Crystals that contain barium and their elastic constant C44 and Young's modulus

For 12 crystals that contain barium, the elastic constant C44 and Young's modulus were calculated with PET-OMAD-S, using UPET. The results are given in the following table. The mean atomic mass required no calculation of the crystal and was obtained from the formula alone.

```
crystal      structure  C44 (GPa)  Young's modulus (GPa)  mean atomic mass (u)
BaSrZr2O6       P4/mmm         72                  224.6                  50.3
Ba2ZnTeO6        Fm-3m         82                  161.9                  56.4
BaPd2P2         I4/mmm         60                  116.2                  82.4
BaMgAgGe2        I-4m2         45                   88.4                  83.0
BaSi2           P4_132         39                   82.2                  64.5
BaCd2P2          P-3m1         31                   80.5                  84.8
BaPd2      cubic Laves         36                   77.9                 116.7
BaAgAs        P6_3/mmc         27                   73.3                 106.7
Ba2Cu2SbP        P-6m2         30                   71.1                  92.4
BaF2          fluorite         23                   59.5                  58.4
Ba3Ge2        P4_32_12         21                   41.1                 111.5
RbBa2PCl2        P-6m2         13                   37.2                  77.0
```

The Young's modulus and the elastic constant C44 tended to rise together: where the Young's modulus was higher, the elastic constant C44 was usually higher as well. This did not hold for BaSrZr2O6 and Ba2ZnTeO6. The Young's modulus of BaSrZr2O6, 224.6 GPa, exceeded that of Ba2ZnTeO6, 161.9 GPa, but the elastic constant C44 of BaSrZr2O6 was lower, at 72 GPa against 82 GPa. The elastic constant C44 ranged from 13 GPa for RbBa2PCl2 to 82 GPa for Ba2ZnTeO6.